Comparison of point defects in crystals that contain magnesium by maximum gap near the Fermi level and maximum atomic spin moment

For 8 point defects in crystals that contain magnesium, the table gives the maximum gap near the Fermi level and maximum atomic spin moment. These are calculated values, obtained with LDA in VASP 6.6.1. Be aware that the structures were not relaxed with the same method. The relaxation was done earlier with r2SCAN.

| crystal | crystal structure | defect | max. gap near the Fermi level (eV) | max. spin moment of an atom (μB) |
|---|---|---|---|---|
| Mg3ZnO4 | Cmmm | Zn vacancy, cell of 31 atoms | 3.640 | 0.18 |
| Mg2HfGeO6 | R3 | Mg vacancy (site 2 of 2), cell of 39 atoms | 3.938 | 0.25 |
| La2MgGeO6 | R-3 | Sb-doped, cell of 70 atoms | 3.407 | 0.27 |
| MgAl2O4 | spinel | Ge-doped, cell of 56 atoms | 3.581 | 0.30 |
| Mg2GeO4 | spinel | Ag-doped, cell of 56 atoms | 1.824 | 0.41 |
| MgSe | wurtzite | Bi-doped, cell of 72 atoms | 1.265 | 0.42 |
| MgO | rock salt | Re-doped, cell of 54 atoms | 3.312 | 0.79 |
| MgTe | wurtzite | Ti-doped, cell of 48 atoms | 1.882 | 1.51 |

The maximum gap near the Fermi level spans a range from 1.265 eV for Bi-doped MgSe up to 3.938 eV for the Mg vacancy in Mg2HfGeO6, which mark the smallest and largest values in the set. The maximum atomic spin moment mostly runs against the maximum gap near the Fermi level. Crystals whose maximum gap near the Fermi level is larger generally show a smaller maximum atomic spin moment. Compare Re-doped MgO with Ag-doped Mg2GeO4. The maximum gap near the Fermi level is 3.312 eV for Re-doped MgO and 1.824 eV for Ag-doped Mg2GeO4, so Re-doped MgO has the larger maximum gap near the Fermi level. Even so, its maximum atomic spin moment is larger: 0.79 μB against 0.41 μB.